This section collects lattice parameter c and lattice parameter b for 9 crystals of space group P2_1/m that contain nitrogen. All values are my own PET-OMat-S results from UPET 0.3.1.

```
crystal      c (Å)  b (Å)
Sc2AlN3     7.5895  3.100
Sc2GaInN4  10.5808  3.189
YAl2N3      7.5506  3.068
Ga2InN3     8.7841  3.106
Zr3CN2      8.0261  3.280
Sc3GaN4    10.4275  3.155
TaNb2N3     7.7134  3.082
HfSn2N4     8.8416  3.489
SiGeSnN4    8.2721  3.147
```

- The lattice parameter b ranges from 3.068 Å for YAl2N3 to 3.489 Å for HfSn2N4.
- Crystals with a larger lattice parameter b mostly have a larger lattice parameter c as well.
- The tendency does not hold for Zr3CN2 and Ga2InN3. Although Zr3CN2 has the larger lattice parameter b, 3.280 Å compared with 3.106 Å, its lattice parameter c of 8.0261 Å is smaller than the 8.7841 Å of Ga2InN3.
- Although the lattice parameter b of Sc3GaN4 (3.155 Å) is close to that of SiGeSnN4 (3.147 Å), their values of lattice parameter c, 10.4275 Å and 8.2721 Å, are well separated.